### Calculated lattice parameter a and band gap of crystals of space group P4bm

For 6 crystals of space group P4bm, the lattice parameter a and band gap were calculated with PBE, using Quantum ESPRESSO. The results are given in the table below.

```
crystal      a (Å)  band gap (eV)
Ba2TiSi2O8  8.6219           3.86
Sr2HfSi2O8  8.6944           3.89
Sr2ZrSi2O8  8.7164           3.96
Sr2TiSi2O8  8.4925           4.01
Ba2HfSi2O8  8.8114           4.46
Ba2ZrSi2O8  8.8414           4.49
```

Of the crystals in the table, Ba2ZrSi2O8 has the largest band gap, at 4.49 eV, and Ba2TiSi2O8 has the smallest, at 3.86 eV. In most cases, a larger band gap goes together with a larger lattice parameter a.

One exception: Sr2TiSi2O8 has a larger band gap than Sr2HfSi2O8 (4.01 eV against 3.89 eV), while the lattice parameter a of Sr2TiSi2O8 is smaller (8.4925 Å against 8.6944 Å). Moving one element down its group does not change the band gap in one direction here: Ba2TiSi2O8 3.86 eV, Ba2ZrSi2O8 4.49 eV, Ba2HfSi2O8 4.46 eV. Splitting the table by whether the crystals contain strontium gives 3 crystals with a mean band gap of 3.95 eV, and a mean of 4.27 eV for the rest.